## Tabulated density and mean nearest-neighbour distance of crystals of space group I4/mmm

Listed below are 7 crystals of space group I4/mmm together with their density and mean nearest-neighbour distance, as calculated with SG4 using VASP. Unlike the other columns, the mean atomic mass is obtained from the formula rather than from the calculations.

```
crystal   density (g/cm³)  mean nearest-neighbour distance (Å)  mean atomic mass (u)
AlO                  2.79                               1.9209                  21.5
Y2SeO2               5.60                               2.4124                  57.8
Nb3Ni4               8.98                               2.5699                  73.4
SrPd2Ge2             7.63                               2.6761                  89.1
Nb3Pd4              10.51                               2.7050                 100.6
InTe                 7.02                               2.9128                 121.2
Nb3Pt4              15.50                               2.7133                 151.3
```

For most pairs of crystals, the one with the higher density also has the higher mean atomic mass. One counterexample is Nb3Ni4, whose density of 8.98 g/cm³ is higher than that of InTe (7.02 g/cm³). Its mean atomic mass of 73.4 u is nevertheless lower than the 121.2 u found for InTe. InTe is less dense than Nb3Ni4 even though its atoms are heavier. The reason is that they occupy more room, 28.7 Å³ per atom against 13.6 Å³ for Nb3Ni4. The mean density is 11.66 g/cm³ among the 3 crystals that contain niobium and 5.76 g/cm³ among the others.